Below you will find 7 crystals that contain lead. Their minimum direct gaps were calculated with vdW-DF, and SIESTA 5.4.2 was the program used. For the geometry, the structures were taken as relaxed earlier with r2SCAN. Keep in mind that the mean atomic mass needs no calculation of this kind, since the formula already fixes it.

```
crystal,structure,minimum direct gap (eV),mean atomic mass (u)
BaHf2PbO6,P4/mmm,3.832,80
ZrPbN2,P4/nmm,0.861,82
Si14GePb,P-4m2,0.217,42
SrTi2PbO6,P4/mmm,2.063,49
HfPbN2,P4/nmm,0.872,103
TiPbN2,P4/nmm,0.794,71
Pb4SeS3,Pmmm,0.591,125
```

Within this table, knowing the minimum direct gap of a crystal does not help to predict its mean atomic mass in any clear way. Among these crystals, BaHf2PbO6 has the largest minimum direct gap (3.832 eV). The smallest value, 0.217 eV, is found for Si14GePb. Consider the series TiPbN2 0.794 eV, ZrPbN2 0.861 eV, HfPbN2 0.872 eV. From one crystal to the next, a single element is replaced by the one below it in the same group, and each time the minimum direct gap increases.